We calculated minimum direct gaps for 9 crystals that contain antimony with sX-LDA, running VASP 6.6.1. The values follow. Relaxation of the structures was done earlier, with r2SCAN. The mean atomic mass column follows directly from each formula.

| crystal | minimum direct gap (eV) | mean atomic mass (u) |
|---|---|---|
| AlGa2In2Sb5 (I-4m2) | 0.33 | 100.5 |
| GaSb (zinc blende) | 0.41 | 95.7 |
| BeSnSb2 (I-42d) | 0.59 | 92.8 |
| Ga3SbAsP (Imm2) | 0.70 | 72.8 |
| NaLi2LaSb2 (P-3m1) | 1.05 | 69.9 |
| Al3SbAsP (Imm2) | 1.46 | 51.4 |
| GaB2SbP2 (P3m1) | 0.77 | 45.8 |
| B3SbAsP (Imm2) | 0.91 | 43.3 |
| AlB2SbP2 (P3m1) | 0.93 | 38.7 |

Broadly, mean atomic mass falls as minimum direct gap rises. NaLi2LaSb2 and GaB2SbP2 go against this tendency. The minimum direct gap of NaLi2LaSb2 is 1.05 eV and that of GaB2SbP2 is 0.77 eV, but the mean atomic mass of NaLi2LaSb2, 69.9 u, is higher than that of GaB2SbP2, 45.8 u.

Of all entries, Al3SbAsP has the largest minimum direct gap (1.46 eV) and AlGa2In2Sb5 the smallest (0.33 eV). The minimum direct gap shows no steady trend along B3SbAsP 0.91 eV, Al3SbAsP 1.46 eV, Ga3SbAsP 0.70 eV, where a single element is replaced by the next one down its group.